The table lists density, volume per atom and density of states near the Fermi level for 9 crystals that contain tungsten, calculated with PBEsol in VASP 6.6.1. The mean atomic mass is not a calculated result. It follows directly from the chemical formula. Synthesizability is outside the scope of these calculations, and some of the crystals exist only on paper.

| crystal | structure | density (g/cm³) | volume per atom (Å³) | DOS within 0.2 eV of the Fermi level (states/eV per atom) | mean atomic mass (u) |
|---|---|---|---|---|---|
| TaW6 | C2/m | 19.1 | 15.9 | 0.38 | 183.4 |
| W3Mo | Cmmm | 17.2 | 15.6 | 0.50 | 161.9 |
| Nb3AlPtW3 | R3 | 13.6 | 16.1 | 1.19 | 131.5 |
| Rh3W | P6_3/mmc | 14.7 | 13.9 | 0.73 | 123.1 |
| WMo6 | C2/m | 11.7 | 15.4 | 0.58 | 108.5 |
| Hf2WMoN4 | C2/m | 13.5 | 10.7 | 0.24 | 86.6 |
| CrW3CN3 | P3m1 | 14.1 | 9.6 | 0.47 | 82.2 |
| WMoAs2P2 | Cm | 8.7 | 15.6 | 0.18 | 81.9 |
| TiW2CN2 | Amm2 | 12.6 | 10.0 | 0.07 | 75.9 |

The largest volume per atom in the table belongs to Nb3AlPtW3 (16.1 Å³), the smallest to CrW3CN3 (9.6 Å³). On the whole, mean atomic mass follows volume per atom. Entries with a larger volume per atom mostly show a higher mean atomic mass. The tendency does not hold for WMoAs2P2 compared with Rh3W. Although the volume per atom of WMoAs2P2 is larger (15.6 Å³ against 13.9 Å³), its mean atomic mass, 81.9 u, is lower than the 123.1 u of Rh3W. Of the crystals in the table, 3 contain nitrogen. Their mean volume per atom is 10.1 Å³, compared with 15.4 Å³ for the others.